## Calculated defect formation energy, density of states near the Fermi level and maximum shift of a host atom of point defects in crystals that contain nickel

Each row of the table is one of 15 point defects in crystals that contain nickel, and the columns give its defect formation energy, density of states near the Fermi level and maximum shift of a host atom. The numbers were calculated in the unnamed code with PBEsol.

```json
[
  {"crystal": "Ni2Cu7", "crystal structure": "P-31m", "defect": "Ni-on-Cu antisite (next to 6 Cu and 6 Ni), cell of 27 atoms", "defect formation energy (eV)": 0.0, "DOS within 0.4 eV of the Fermi level (states/eV per atom)": 0.6, "max. shift of a host atom (Å)": 0.0},
  {"crystal": "FeNi", "crystal structure": "Fmmm", "defect": "Ni-on-Fe antisite (next to 6 Fe and 6 Ni), cell of 32 atoms", "defect formation energy (eV)": -0.2, "DOS within 0.4 eV of the Fermi level (states/eV per atom)": 1.0, "max. shift of a host atom (Å)": 0.0},
  {"crystal": "Al10Ni3Rh2", "crystal structure": "P4/mmm", "defect": "Ni-on-Rh antisite, cell of 30 atoms", "defect formation energy (eV)": 0.9, "DOS within 0.4 eV of the Fermi level (states/eV per atom)": 0.4, "max. shift of a host atom (Å)": 0.1},
  {"crystal": "FeNiB2", "crystal structure": "I-4m2", "defect": "B vacancy (site 2 of 2), cell of 31 atoms", "defect formation energy (eV)": 1.0, "DOS within 0.4 eV of the Fermi level (states/eV per atom)": 0.5, "max. shift of a host atom (Å)": 0.1},
  {"crystal": "NiAg2Sn", "crystal structure": "P4/nmm", "defect": "Ag vacancy (13-fold site), cell of 31 atoms", "defect formation energy (eV)": 0.6, "DOS within 0.4 eV of the Fermi level (states/eV per atom)": 0.5, "max. shift of a host atom (Å)": 0.1},
  {"crystal": "Co3NiSi8", "crystal structure": "R-3m", "defect": "Co vacancy (site 1 of 2), cell of 35 atoms", "defect formation energy (eV)": 2.6, "DOS within 0.4 eV of the Fermi level (states/eV per atom)": 0.2, "max. shift of a host atom (Å)": 0.1},
  {"crystal": "Al7Ni", "crystal structure": "C2/m", "defect": "Al-on-Ni antisite, cell of 32 atoms", "defect formation energy (eV)": 1.0, "DOS within 0.4 eV of the Fermi level (states/eV per atom)": 0.4, "max. shift of a host atom (Å)": 0.1},
  {"crystal": "Al3NiRu", "crystal structure": "I4mm", "defect": "Al-on-Ni antisite, cell of 25 atoms", "defect formation energy (eV)": 1.5, "DOS within 0.4 eV of the Fermi level (states/eV per atom)": 0.2, "max. shift of a host atom (Å)": 0.1},
  {"crystal": "Ni2RuSi6", "crystal structure": "Immm", "defect": "Si-on-Ni antisite, cell of 36 atoms", "defect formation energy (eV)": 2.4, "DOS within 0.4 eV of the Fermi level (states/eV per atom)": 0.2, "max. shift of a host atom (Å)": 0.2},
  {"crystal": "NiPtSi2", "crystal structure": "Pm", "defect": "Si vacancy (next to 2 Ni, 4 Pt and 4 Si), cell of 23 atoms", "defect formation energy (eV)": 1.0, "DOS within 0.4 eV of the Fermi level (states/eV per atom)": 0.2, "max. shift of a host atom (Å)": 0.2},
  {"crystal": "NiPdGe", "crystal structure": "Pmn2_1", "defect": "Ge-on-Pd antisite (site 1 of 2), cell of 24 atoms", "defect formation energy (eV)": 1.7, "DOS within 0.4 eV of the Fermi level (states/eV per atom)": 0.4, "max. shift of a host atom (Å)": 0.2},
  {"crystal": "Ni3PtSi4", "crystal structure": "Pm", "defect": "C interstitial, cell of 33 atoms", "defect formation energy (eV)": 2.9, "DOS within 0.4 eV of the Fermi level (states/eV per atom)": 0.3, "max. shift of a host atom (Å)": 0.2},
  {"crystal": "Co5NiS8", "crystal structure": "F-43m", "defect": "Ni-on-S antisite (next to 3 Co and 1 Ni), cell of 28 atoms", "defect formation energy (eV)": 3.5, "DOS within 0.4 eV of the Fermi level (states/eV per atom)": 0.8, "max. shift of a host atom (Å)": 0.2},
  {"crystal": "NiTe", "crystal structure": "NiAs type", "defect": "Te-on-Ni antisite, +0.5% biaxial strain in the (0001) plane, cell of 32 atoms", "defect formation energy (eV)": 2.7, "DOS within 0.4 eV of the Fermi level (states/eV per atom)": 0.6, "max. shift of a host atom (Å)": 0.3},
  {"crystal": "NiSb2", "crystal structure": "Pnnm", "defect": "Sb interstitial, cell of 25 atoms", "defect formation energy (eV)": 2.9, "DOS within 0.4 eV of the Fermi level (states/eV per atom)": 0.5, "max. shift of a host atom (Å)": 2.3}
]
```

The highest defect formation energy here is that of the Ni-on-S antisite in Co5NiS8, 3.5 eV, and the lowest is that of the Ni-on-Fe antisite in FeNi, −0.2 eV. Across the table, a higher defect formation energy tends to go with a larger maximum shift of a host atom. The Co vacancy in Co3NiSi8 and the Si vacancy in NiPtSi2 go against this tendency. The Co vacancy in Co3NiSi8 has the higher defect formation energy of the two (2.6 eV against 1.0 eV), yet its maximum shift of a host atom (0.1 Å) is smaller than that of the Si vacancy in NiPtSi2 (0.2 Å). The Ni-on-S antisite in Co5NiS8 and the Te-on-Ni antisite in NiTe also go against the tendency. The defect formation energy of the Ni-on-S antisite in Co5NiS8 is 3.5 eV and that of the Te-on-Ni antisite in NiTe is 2.7 eV, while their maximum shifts of a host atom are 0.2 Å and 0.3 Å, so the maximum shift of a host atom of the Ni-on-S antisite in Co5NiS8 is smaller.

The defects are neutral. Their energies are given for atoms exchanged with the pure elements.